## Crystals that contain titanium, minimum direct gap and minimum optical phonon frequency from calculation

Table contents: minimum direct gap and minimum optical phonon frequency of 8 crystals that contain titanium, from r2SCAN calculations performed with the unnamed plane-wave code.

```
crystal      structure  minimum direct gap (eV)  min. optical phonon at Γ (cm⁻¹)
HfTiO4          P4/mmm                      1.8                          -318.32
HfTiO4           P-4m2                      2.8                          -138.79
HfTiSn2O6         I4mm                      2.5                           -75.97
HfTiSi2S8        I-4m2                      1.2                           -49.00
Zr2HfTiSe8       I-42m                      0.6                           -30.74
Ti4PdPt3Ge4      P-43m                      1.1                           106.83
TiO2              Pbca                      2.7                           123.29
BaTiO3             R3m                      3.2                           170.45
```

BaTiO3 has the highest minimum optical phonon frequency in the table (170.45 cm⁻¹), and HfTiO4 (P4/mmm) has the lowest minimum optical phonon frequency (-318.32 cm⁻¹). No correlation between minimum optical phonon frequency and minimum direct gap can be identified from these values. For the subset of 5 crystals that contain hafnium, the mean minimum optical phonon frequency is -122.56 cm⁻¹. For the remaining crystals it is 133.52 cm⁻¹. The phonon frequencies are tabulated with imaginary values shown as negative. A negative frequency therefore indicates that the structure is unstable in this form.